# Formation energy, maximum atomic spin moment and volume per atom calculated for crystals that contain phosphorus

The following table gives the formation energy, maximum atomic spin moment and volume per atom of 8 crystals that contain phosphorus, as calculated in VASP with PBE.

| crystal | structure | formation energy (eV/atom) | max. spin moment of an atom (μB) | volume per atom (Å³) |
|---|---|---|---|---|
| Co4SnP10 | R3m | -0.09 | 0.00 | 16.31 |
| CoW2AsP2 | C2/m | -0.24 | 0.00 | 14.62 |
| LiMnP2 | P2_1/c | -0.33 | 0.00 | 13.41 |
| ScCo3P2 | P6/mmm | -0.77 | 0.05 | 12.43 |
| ZrCo3P2 | P6/mmm | -0.73 | 0.30 | 12.48 |
| Ta4Co7P6 | Im-3m | -0.54 | 0.64 | 12.35 |
| Mn4Al13P4 | F-43m | -0.24 | 1.19 | 14.73 |
| LiFePO4 | Pnma | -1.96 | 3.60 | 10.63 |

- The largest volume per atom in the table belongs to Co4SnP10 (16.31 Å³), and the smallest belongs to LiFePO4 (10.63 Å³).
- In most cases, a larger volume per atom goes together with a higher formation energy.
- One exception: ScCo3P2 has a larger volume per atom than Ta4Co7P6 (12.43 Å³ against 12.35 Å³), while the formation energy of ScCo3P2 is lower (-0.77 eV/atom against -0.54 eV/atom).